For 12 crystals that contain tantalum, the table gives the volume per atom, formation energy and density. These are calculated values, obtained with r2SCAN in the unnamed plane-wave code.

<table>
<tr><th>crystal</th><th>volume per atom (Å³)</th><th>formation energy (eV/atom)</th><th>density (g/cm³)</th></tr>
<tr><td>TaNb2N3 (P2/m)</td><td>10.72</td><td>−1.08</td><td>10.556</td></tr>
<tr><td>Ta5W3C8 (R-3m)</td><td>10.82</td><td>−0.38</td><td>14.890</td></tr>
<tr><td>Zr3Ta2MoC6 (P3m1)</td><td>11.86</td><td>−0.79</td><td>9.374</td></tr>
<tr><td>TaN (zinc blende)</td><td>13.26</td><td>−0.81</td><td>12.211</td></tr>
<tr><td>CsLiTaNbO6 (R3m)</td><td>13.60</td><td>−2.64</td><td>6.224</td></tr>
<tr><td>TaSbO5 (P1)</td><td>13.67</td><td>−2.23</td><td>6.640</td></tr>
<tr><td>TaNbCr4 (P6_3mc)</td><td>13.73</td><td>0.12</td><td>9.709</td></tr>
<tr><td>TiTaWC (P-6m2)</td><td>14.11</td><td>−0.30</td><td>12.498</td></tr>
<tr><td>Ta3NiSi4 (Pm)</td><td>14.54</td><td>−0.34</td><td>10.189</td></tr>
<tr><td>TaNbAl6 (Amm2)</td><td>15.70</td><td>−0.43</td><td>5.762</td></tr>
<tr><td>Ta4WMo5 (P4/mmm)</td><td>16.46</td><td>−0.18</td><td>13.997</td></tr>
<tr><td>TaAg4 (I4/m)</td><td>17.10</td><td>0.41</td><td>11.892</td></tr>
</table>

The volume per atom is largest for TaAg4, with 17.10 Å³, and smallest for TaNb2N3, with 10.72 Å³. There is a tendency for the volume per atom and the formation energy to rise together, so a larger volume per atom usually comes with a higher formation energy.

Compare TaSbO5 and Ta5W3C8. The volume per atom is larger for TaSbO5 (13.67 Å³ against 10.82 Å³), but the formation energy of TaSbO5 is lower (−2.23 eV/atom against −0.38 eV/atom), contrary to the trend. Comparing TaNbAl6 with TaNbCr4 gives a further exception. The volume per atom is larger for TaNbAl6 (15.70 Å³ against 13.73 Å³), but the formation energy of TaNbAl6 is lower (−0.43 eV/atom against 0.12 eV/atom). If we split the table, the 3 crystals that contain carbon come to a mean volume per atom of 12.26 Å³, compared with 14.31 Å³ for the remaining ones. With almost equal volume per atom (13.60 Å³ for CsLiTaNbO6, 13.73 Å³ for TaNbCr4), these two still differ clearly in formation energy: −2.64 eV/atom against 0.12 eV/atom.